# Electron affinity, ionisation energy and minimum direct gap across a set of films that contain sulfur

In the following table, 6 films that contain sulfur are compared by their electron affinity, ionisation energy and minimum direct gap. These values come from calculations with PBEsol+D3(BJ) in VASP. The crystal structures used here had been relaxed beforehand with a different method, r2SCAN.

| crystal | crystal structure | film | electron affinity (eV) | ionisation energy (eV) | minimum direct gap (eV) |
|---|---|---|---|---|---|
| LaSO(110) | Cmce | 13.4 Å | 1.892 | 3.579 | 1.771 |
| La2SO2(10-11) | P-3m1 | 12.4 Å | 2.034 | 4.830 | 2.871 |
| SrAgSF(100) | P4/nmm | 8.1 Å | 2.991 | 3.905 | 0.913 |
| Zn2BeSe2S(11-20) | P3m1 | 3.8 Å | 3.086 | 6.195 | 3.109 |
| Cu2S(001) | P4_32_12 | 13.0 Å | 3.735 | 4.611 | 0.915 |
| Zn2CdSeS2(100) | I-4m2 | 5.9 Å | 3.921 | 5.716 | 1.795 |

When the crystals are compared, those with a higher ionisation energy usually also show a larger minimum direct gap, though there may be exceptions. SrAgSF(100) and LaSO(110) go against this tendency. SrAgSF(100) has the higher ionisation energy of the two (3.905 eV against 3.579 eV), but its minimum direct gap (0.913 eV) is smaller than that of LaSO(110) (1.771 eV). The largest minimum direct gap is found for Zn2BeSe2S(11-20) and the smallest for SrAgSF(100), with values of 3.109 eV and 0.913 eV.